For 12 crystals of space group Pmm2 that contain phosphorus, the lattice parameter a and estimated Vickers hardness were computed with PBEsol using the unnamed code, and the results are given in the table.

```
crystal,a (Å),estimated Vickers hardness (GPa)
AlGaPN,3.49,9.7
Al4SbAsP2,4.02,5.9
Al3SbAsP,4.08,5.6
Al2In4AsP5,4.08,5.3
Al6Sb3AsP2,4.14,5.2
AlGa3Sb3P,4.21,5.1
Ga6Sb5P,4.25,4.9
Al6Sb5P,4.27,4.7
GaIn5SbP5,4.17,4.5
AlIn3SbAsP2,4.25,4.5
In3As2P,4.25,4.2
In6Sb5P,4.53,3.2
```

At 9.7 GPa, AlGaPN has the highest estimated Vickers hardness in the table, and In6Sb5P, at 3.2 GPa, has the lowest. There is a general tendency for the estimated Vickers hardness to be lower when the lattice parameter a is larger. Against this tendency, the estimated Vickers hardness of Ga6Sb5P is higher than that of GaIn5SbP5, 4.9 GPa as opposed to 4.5 GPa, even though Ga6Sb5P has the larger lattice parameter a of the two (4.25 Å as opposed to 4.17 Å). The comparison of Al6Sb5P with In3As2P also runs against the tendency. With a lattice parameter a of 4.27 Å, compared with 4.25 Å for In3As2P, Al6Sb5P has the larger lattice parameter a of the two, but its estimated Vickers hardness is higher: 4.7 GPa against 4.2 GPa. Along Al6Sb5P 4.7 GPa, Ga6Sb5P 4.9 GPa, In6Sb5P 3.2 GPa, where a single element is exchanged for the one below it in the periodic table, the estimated Vickers hardness follows no uniform direction. Taken as a group, the 9 crystals that contain antimony average 4.8 GPa in estimated Vickers hardness. The others average 6.4 GPa.